Values: minimum direct gap and effective electron mass of 10 crystals that contain tungsten, obtained from PBEsol calculations run in CP2K. The geometries come from an earlier relaxation with r2SCAN. The column of mean atomic mass is taken from the formula alone.

| crystal | minimum direct gap (eV) | electron mass (mₑ) | mean atomic mass (u) |
|---|---|---|---|
| Na2WSnO6 (R-3) | 3.052 | 0.58 | 44.45 |
| LiWSbO6 (Imma) | 3.072 | 0.96 | 45.39 |
| WGeO5 (Pm) | 1.194 | 0.64 | 48.07 |
| GaCuW2O8 (C2/c) | 0.869 | 1.76 | 52.41 |
| Cu2WSnO6 (R-3) | 0.639 | 0.88 | 52.56 |
| WSnO5 (Cm) | 2.075 | 1.54 | 54.65 |
| WSnO5 (C2) | 2.389 | 1.24 | 54.65 |
| HfWO5 (C2) | 2.515 | 2.16 | 63.19 |
| WPbO5 (Pm) | 1.402 | 0.54 | 67.29 |
| Rb3W2Cl9 (P6_3/mmc) | 1.244 | 7.46 | 67.37 |

LiWSbO6 has the largest minimum direct gap in the table, 3.072 eV, and Cu2WSnO6 the smallest, 0.639 eV. In this table, minimum direct gap and mean atomic mass show no clear relation.